VASP calculations at the PBEsol level provide the elastic constant C12 and longitudinal speed of sound listed here for 8 crystals that contain gallium.

| crystal | C12 (GPa) | longitudinal speed of sound (km/s) |
|---|---|---|
| KMg2Ga (F-43m) | 20 | 3.7 |
| Y2ScGaN4 (P-42m) | 115 | 6.1 |
| GaInBiAs (P-4m2) | 28 | 3.4 |
| Ti3GaN2 (P6_3/mmc) | 89 | 8.0 |
| GaAs (Pa-3) | 40 | 4.7 |
| Ga3In2As4P (I-4m2) | 26 | 4.7 |
| Sc3GaN4 (I4/mmm) | 114 | 9.0 |
| GaInS3 (R32) | 80 | 5.1 |

Elastic constant C12 ranges from 20 GPa for KMg2Ga to 115 GPa for Y2ScGaN4. Where the elastic constant C12 is higher, the longitudinal speed of sound tends to be higher too. Not every pair follows this. For Y2ScGaN4, the elastic constant C12 is higher than for Ti3GaN2 (115 GPa against 89 GPa), but the longitudinal speed of sound is lower (6.1 km/s against 8.0 km/s). A mean elastic constant C12 of 106 GPa is found for the 3 crystals that contain nitrogen, against 39 GPa for the others. Y2ScGaN4 and Sc3GaN4 have nearly the same elastic constant C12 (115 GPa and 114 GPa) but clearly different longitudinal speed of sound, 6.1 km/s against 9.0 km/s.